Below are density of states near the Fermi level and Fermi velocity for 8 crystals of two elements. All numbers come from rev-vdW-DF2 calculations run in Quantum ESPRESSO. All calculations start from structures relaxed with PBEsol.

\begin{tabular}{lrrr}
\hline
crystal & structure & DOS within 0.2 eV of the Fermi level (states/eV per atom) & mean Fermi velocity (×10⁵ m/s) \\
\hline
ZrAg & CsCl type & 1.5 & 2.96 \\
ZrAg & R-3m & 1.0 & 3.77 \\
ZrAg & P4/nmm & 0.6 & 4.98 \\
ZnN2 & I4/mmm & 0.6 & 5.57 \\
InP & rock salt & 0.5 & 7.46 \\
NbW2 & CdI2 type & 0.5 & 8.27 \\
TaW2 & CdI2 type & 0.4 & 7.91 \\
ZrN & rock salt & 0.3 & 10.34 \\
\hline
\end{tabular}

At 1.5 states/eV per atom, the density of states near the Fermi level of ZrAg (CsCl type) is the highest in the set, while ZrN sits at the bottom with 0.3 states/eV per atom. Broadly, where the Fermi velocity is higher, the density of states near the Fermi level is lower. Compare NbW2 with TaW2. The Fermi velocity of NbW2 is 8.27 ×10⁵ m/s, that of TaW2 7.91 ×10⁵ m/s, and yet the density of states near the Fermi level of NbW2 (0.5 states/eV per atom) is higher than that of TaW2 (0.4 states/eV per atom). Averaged over the 3 crystals that contain silver, the density of states near the Fermi level is 1.0 states/eV per atom, against 0.5 states/eV per atom for the rest.